## Point defects in crystals that contain selenium: calculated change in volume per atom and distance to the site's neighbours

The table lists the change in volume per atom and distance to the site's neighbours of 12 point defects in crystals that contain selenium. We calculate all values with PBE in VASP.

| crystal | crystal structure | defect | change in volume (%) | mean distance to neighbours (Å) |
|---|---|---|---|---|
| Li4SeS | R-3m | Bi-doped, cell of 24 atoms | 6.81 | 2.75 |
| BaCd2SeC | P3m1 | I-doped, −1% biaxial strain in the (0001) plane, cell of 30 atoms | 2.49 | 3.25 |
| Cd4TeSe3 | Cm | 6.25% Sb | 1.79 | 2.91 |
| Zn3CdSe2S2 | P3m1 | 16.7% Al | 1.56 | 2.39 |
| Li2Se | antifluorite | 6.25% Zn, +0.5% biaxial strain in the (110) plane | 1.02 | 2.65 |
| AgSnSe2 | R-3m | 14.3% Pb | 0.79 | 3.02 |
| Sn4SeS7 | R3m | 14.3% As | 0.76 | 2.74 |
| Cd2HgSeS2 | P3m1 | As-doped, cell of 36 atoms | 0.67 | 2.62 |
| Cd3HgSe2S2 | Pmm2 | As-doped, cell of 32 atoms | −0.21 | 2.60 |
| CaSe | rock salt | P-doped, cell of 32 atoms | −0.30 | 2.94 |
| Cd4Hg2Se3S3 | P3m1 | 16.7% Ga | −0.54 | 2.37 |
| SnPb3Se4 | R-3m | Na-doped, cell of 32 atoms | −1.45 | 3.08 |

In this set, the change in volume per atom does not follow the distance to the site's neighbours in any evident way. Bi-doped Li4SeS and Sn4SeS7 with 14.3% As show that a similar distance to the site's neighbours (2.75 Å, 2.74 Å) does not imply a similar change in volume per atom (6.81 %, 0.76 %).